### Crystals of space group P-6: calculated formation energy and mean nearest-neighbour distance

Here we compare 12 crystals of space group P-6 in terms of their formation energy and mean nearest-neighbour distance. The values were computed with PBEsol, using Quantum ESPRESSO 7.5. It should be kept in mind that some of these crystals exist only on paper. The calculations do not show whether each of them can actually be made.

```json
[
  {"crystal": "Ta3Al3As8", "formation energy (eV/atom)": 0.10, "mean nearest-neighbour distance (Å)": 2.457},
  {"crystal": "V3Al3As8", "formation energy (eV/atom)": 0.09, "mean nearest-neighbour distance (Å)": 2.398},
  {"crystal": "Nb3Al3As8", "formation energy (eV/atom)": 0.04, "mean nearest-neighbour distance (Å)": 2.460},
  {"crystal": "Pd6Si2Ge", "formation energy (eV/atom)": -0.71, "mean nearest-neighbour distance (Å)": 2.476},
  {"crystal": "Ti3Co3Si2Ge", "formation energy (eV/atom)": -0.79, "mean nearest-neighbour distance (Å)": 2.394},
  {"crystal": "Ti3Ni3Si2Ge", "formation energy (eV/atom)": -0.82, "mean nearest-neighbour distance (Å)": 2.409},
  {"crystal": "Hf3Ge3N8", "formation energy (eV/atom)": -0.83, "mean nearest-neighbour distance (Å)": 1.905},
  {"crystal": "Ta2VN3", "formation energy (eV/atom)": -1.29, "mean nearest-neighbour distance (Å)": 2.042},
  {"crystal": "Nb5VN6", "formation energy (eV/atom)": -1.31, "mean nearest-neighbour distance (Å)": 2.060},
  {"crystal": "TaNb4VN6", "formation energy (eV/atom)": -1.31, "mean nearest-neighbour distance (Å)": 2.062},
  {"crystal": "Ta4NbVN6", "formation energy (eV/atom)": -1.34, "mean nearest-neighbour distance (Å)": 2.058},
  {"crystal": "BaSrH3NO6", "formation energy (eV/atom)": -1.66, "mean nearest-neighbour distance (Å)": 1.360}
]
```

Crystals with a higher formation energy mostly show a larger mean nearest-neighbour distance too, even if a few do not follow this pattern. A counterexample is provided by Hf3Ge3N8 and Nb5VN6. With a formation energy of −0.83 eV/atom, Hf3Ge3N8 lies above Nb5VN6 at −1.31 eV/atom, but its mean nearest-neighbour distance, at 1.905 Å, is smaller than the 2.060 Å found for Nb5VN6. No simple group trend appears in V3Al3As8 2.398 Å, Nb3Al3As8 2.460 Å, Ta3Al3As8 2.457 Å: as one element moves down its group, the mean nearest-neighbour distance does not change monotonically. It is instructive to look at Ti3Ni3Si2Ge and Hf3Ge3N8. Their formation energy hardly differs (−0.82 eV/atom, −0.83 eV/atom), but the mean nearest-neighbour distance of Ti3Ni3Si2Ge is 2.409 Å and that of Hf3Ge3N8 is 1.905 Å. The mean nearest-neighbour distance spans a range from 1.360 Å for BaSrH3NO6 to 2.476 Å for Pd6Si2Ge.